Maximum gap near the Fermi level and maximum atomic spin moment of point defects in crystals that contain tin: calculated values

Below are calculated values of maximum gap near the Fermi level and maximum atomic spin moment for 6 point defects in crystals that contain tin. All calculations used LDA in SIESTA. Before these calculations, all structures had been relaxed with r2SCAN.

| crystal | crystal structure | defect | max. gap near the Fermi level (eV) | max. spin moment of an atom (μB) |
|---|---|---|---|---|
| SnPS3 | Pc | S-on-P antisite (site 2 of 2), cell of 40 atoms | 1.1 | 0.4 |
| SnO2 | P4_2/mnm | N-doped, cell of 48 atoms | 0.7 | 0.8 |
| K5SnAs3 | P2_1/c | As vacancy (6-fold site), cell of 35 atoms | 0.3 | 0.1 |
| Cu2ZnSnS4 | I-4 | C-doped, cell of 32 atoms | 0.2 | 0.0 |
| Ba4Zr3SnO12 | P4/mmm | Zr vacancy (site 1 of 2), cell of 39 atoms | 2.3 | 0.5 |
| SnS2 | – | Sb-doped, sheet, cell of 36 atoms | 0.7 | 0.4 |

The maximum gap near the Fermi level is largest for the Zr vacancy in Ba4Zr3SnO12, at 2.3 eV, and smallest for C-doped Cu2ZnSnS4, at 0.2 eV. Sorting by maximum atomic spin moment shows a tendency: a larger maximum atomic spin moment is usually paired with a larger maximum gap near the Fermi level. Compare N-doped SnO2 and the S-on-P antisite in SnPS3. The maximum atomic spin moment is 0.8 μB for N-doped SnO2 and 0.4 μB for the S-on-P antisite in SnPS3, and the maximum gap near the Fermi level is 0.7 eV for N-doped SnO2 and 1.1 eV for the S-on-P antisite in SnPS3. The crystal with the larger maximum atomic spin moment thus has the smaller maximum gap near the Fermi level, against the tendency.